In this exercise we look at 6 crystals of space group P-4m2 that contain tungsten. For each one, the mean nearest-neighbour distance and Poisson's ratio were calculated with PET-OMAD-S, using UPET 0.3.1.

| crystal | mean nearest-neighbour distance (Å) | Poisson's ratio |
|---|---|---|
| Al2W5Mo | 2.543 | 0.2735 |
| WSiC2 | 1.930 | 0.4511 |
| NbAl2W5 | 2.560 | 0.2832 |
| TaAl2W5 | 2.561 | 0.2841 |
| Ta5Pt2W | 2.621 | 0.3241 |
| TaPt2W5 | 2.574 | 0.3523 |

There is no obvious tendency linking Poisson's ratio and mean nearest-neighbour distance among these crystals.